# Maximum shift of a host atom and maximum gap near the Fermi level of point defects in crystals that contain selenium

The numbers in this table are calculated, not measured: maximum shift of a host atom and maximum gap near the Fermi level for 15 point defects in crystals that contain selenium, from r2SCAN+D3(BJ) runs in VASP.

```
crystal,crystal structure,defect,max. shift of a host atom (Å),max. gap near the Fermi level (eV)
SiSe2,Ibam,"Se vacancy, cell of 35 atoms",0.355,2.03
Sn4SeS7,Cm,"Sn vacancy (site 3 of 4), cell of 23 atoms",1.136,1.16
HfSeS,P3m1,"S interstitial, cell of 28 atoms",1.058,1.03
ZrHf2Se3S3,P3m1,"Se interstitial, cell of 37 atoms",1.183,0.86
Hf3Se5S,P3m1,"S-on-Se antisite (site 3 of 5), cell of 36 atoms",0.027,0.80
Mo4Se7S,Pm,"H interstitial, cell of 25 atoms",0.055,0.73
ZrHfSe2S2,P-3m1,"S-on-Se antisite, cell of 24 atoms",0.024,0.69
ZrHf2Se2S4,C2/m,"Zr interstitial, cell of 28 atoms",0.123,0.51
Mo2Se3S,P3m1,"S interstitial, cell of 25 atoms",1.458,0.47
WSeS,P-6m2,"Se vacancy (site 2 of 2), cell of 35 atoms",0.099,0.42
Mo2SeS3,Pmm2,"Se interstitial, cell of 25 atoms",1.011,0.37
W2Se3S,Pmn2_1,"S-on-W antisite (next to 6 Se), cell of 24 atoms",0.172,0.36
WMoSe2S2,P3m1,"Se vacancy (site 4 of 4), cell of 35 atoms",0.046,0.30
Pt2SnSe3S3,P3m1,"Sn interstitial, cell of 37 atoms",0.412,0.29
Ga2TeSe,P6_3mc,"Te vacancy, cell of 31 atoms",0.250,0.24
```

- The maximum shift of a host atom of the S interstitial in Mo2Se3S is largest in the table at 1.458 Å, while that of the S-on-Se antisite in ZrHfSe2S2 is smallest at 0.024 Å.
- Knowing the maximum gap near the Fermi level here doesn't tell you much about the maximum shift of a host atom.
- On average, the maximum shift of a host atom is 0.106 Å for the 3 crystals that contain tungsten and 0.591 Å for the others.